This table collects the volume per atom and width of the top valence band of 6 crystals of space group Pm-3n. Each value was calculated in the unnamed plane-wave code with PBEsol.

```
crystal  volume per atom (Å³)  top valence band width (eV)
InP                      31.6                          1.4
GaAs                     28.4                          1.7
MgO                      14.6                          0.8
AlN                      12.7                          1.5
SiC                      12.6                          2.2
BN                        7.2                          3.1
```

A crystal with a larger width of the top valence band usually has a smaller volume per atom, with some exceptions. The comparison of InP with MgO departs from the trend: the width of the top valence band is 1.4 eV for InP and 0.8 eV for MgO, but the volume per atom is 31.6 Å³ and 14.6 Å³, so InP has the larger value. Among these crystals, InP has the largest volume per atom, at 31.6 Å³, and BN the smallest, at 7.2 Å³.